For 12 elemental crystals the calculated mean nearest-neighbour distance, elastic constant C12 and elastic constant C44 are given below. The calculations used AM05 and were run in VASP 6.6.1.

```json
[
  {"crystal": "Si", "structure": "diamond", "mean nearest-neighbour distance (Å)": 2.35, "C12 (GPa)": 61, "C44 (GPa)": 74},
  {"crystal": "Ge", "structure": "diamond", "mean nearest-neighbour distance (Å)": 2.47, "C12 (GPa)": 42, "C44 (GPa)": 57},
  {"crystal": "Ru", "structure": "fcc", "mean nearest-neighbour distance (Å)": 2.66, "C12 (GPa)": 259, "C44 (GPa)": 272},
  {"crystal": "Rh", "structure": "fcc", "mean nearest-neighbour distance (Å)": 2.67, "C12 (GPa)": 211, "C44 (GPa)": 219},
  {"crystal": "Ir", "structure": "fcc", "mean nearest-neighbour distance (Å)": 2.70, "C12 (GPa)": 263, "C44 (GPa)": 293},
  {"crystal": "Pd", "structure": "fcc", "mean nearest-neighbour distance (Å)": 2.74, "C12 (GPa)": 181, "C44 (GPa)": 77},
  {"crystal": "Ag", "structure": "fcc", "mean nearest-neighbour distance (Å)": 2.87, "C12 (GPa)": 102, "C44 (GPa)": 54},
  {"crystal": "Hf", "structure": "P6/mmm", "mean nearest-neighbour distance (Å)": 2.91, "C12 (GPa)": 80, "C44 (GPa)": 53},
  {"crystal": "Li", "structure": "bcc", "mean nearest-neighbour distance (Å)": 2.98, "C12 (GPa)": 13, "C44 (GPa)": 11},
  {"crystal": "Sb", "structure": "Pm-3m", "mean nearest-neighbour distance (Å)": 3.06, "C12 (GPa)": 17, "C44 (GPa)": 9},
  {"crystal": "In", "structure": "bcc", "mean nearest-neighbour distance (Å)": 3.22, "C12 (GPa)": 44, "C44 (GPa)": 7},
  {"crystal": "Ca", "structure": "fcc", "mean nearest-neighbour distance (Å)": 3.88, "C12 (GPa)": 15, "C44 (GPa)": 15}
]
```

Ca has the largest mean nearest-neighbour distance here, at 3.88 Å, and Si the smallest, at 2.35 Å. Crystals with a higher elastic constant C44 tend to have a smaller mean nearest-neighbour distance, though not in every case. Compare Ir and Si: elastic constant C44 293 GPa and 74 GPa, mean nearest-neighbour distance 2.70 Å and 2.35 Å. Here the crystal with the higher elastic constant C44 has the larger mean nearest-neighbour distance, against the trend. Rh likewise does not follow the pattern when set beside Ge. With 219 GPa against 57 GPa, its elastic constant C44 is higher, while its mean nearest-neighbour distance is larger: 2.67 Å for Rh and 2.47 Å for Ge.